Crystals that contain indium: formation energy, density and volume per atom

Below are the formation energy, density and volume per atom of 11 crystals that contain indium. They were calculated with Quantum ESPRESSO 7.5, using PBEsol.

| crystal | structure | formation energy (eV/atom) | density (g/cm³) | volume per atom (Å³) |
|---|---|---|---|---|
| Y2In3N5 | R-3m | -0.6809 | 7.456 | 13.19 |
| Ga3In2As5 | C2 | -0.2591 | 5.449 | 24.79 |
| In4AsP2N | R3m | -0.0201 | 5.419 | 23.37 |
| In3Sb2As | P3m1 | -0.0980 | 5.665 | 32.38 |
| GaIn2AsP2 | I-4m2 | -0.2369 | 4.949 | 24.39 |
| Sc2GaInN4 | Cm | -1.0001 | 6.180 | 11.10 |
| Ga3In3Sb2As4 | P3m1 | -0.1525 | 5.535 | 27.42 |
| Mn3InAuO8 | Cm | -1.4218 | 7.017 | 11.01 |
| VInAgF6 | F-43m | -2.1885 | 4.250 | 16.83 |
| Sc6AlInN8 | C2/m | -1.6647 | 4.936 | 11.01 |
| In4Sb3N | P3m1 | 0.2028 | 5.931 | 29.35 |

- A higher formation energy generally went together with a larger volume per atom.
- In4AsP2N was an exception when compared with Ga3In2As5. Its formation energy was higher, -0.0201 eV/atom against -0.2591 eV/atom, and yet its volume per atom was smaller, 23.37 Å³ against 24.79 Å³.
- Sc2GaInN4 and VInAgF6 formed a further exception: Sc2GaInN4 had the higher formation energy of the two (-1.0001 eV/atom against -2.1885 eV/atom), yet its volume per atom of 11.10 Å³ was smaller than the 16.83 Å³ of VInAgF6.
- The 3 crystals that contain antimony had a mean volume per atom of 29.72 Å³, the others one of 16.96 Å³.